# Density, minimum direct gap and volume per atom, computed for crystals of two elements

This table contains 12 crystals of two elements with their density, minimum direct gap and volume per atom, calculated with optB86b-vdW in VASP. The mean atomic mass listed for each crystal follows directly from its formula.

```
crystal,structure,density (g/cm³),minimum direct gap (eV),mean atomic mass (u),volume per atom (Å³)
TlBr,CsCl type,7.60,1.819,142.1,31.056
WO3,ReO3 type,6.89,1.498,58.0,13.967
InSe,C2/m,6.09,0.997,96.9,26.431
PbI2,Cmce,5.96,2.215,153.7,42.802
MoS2,P6_3/mmc,4.96,1.677,53.4,17.850
SrSe,rock salt,4.55,2.735,83.3,30.366
GeC,P6_3/mmc,3.92,1.277,42.3,17.918
GeO2,P6_222,3.40,2.835,34.9,17.025
CaO,rock salt,3.37,4.005,28.0,13.799
Si5Sn,Imm2,3.20,0.566,43.2,22.430
SiO2,P6_222,2.40,5.701,20.0,13.874
SiS2,I-42d,2.36,3.017,30.7,21.582
```

Volume per atom and mean atomic mass tend to rise together across the table. SiS2 departs from the tendency relative to WO3: volume per atom 21.582 Å³ against 13.967 Å³, mean atomic mass 30.7 u against 58.0 u. Its mean atomic mass is thus lower although its volume per atom is larger. The largest volume per atom in the table is that of PbI2 (42.802 Å³), the smallest that of CaO (13.799 Å³). Mean volume per atom: 14.666 Å³ for the 4 crystals that contain oxygen, 26.304 Å³ for the rest.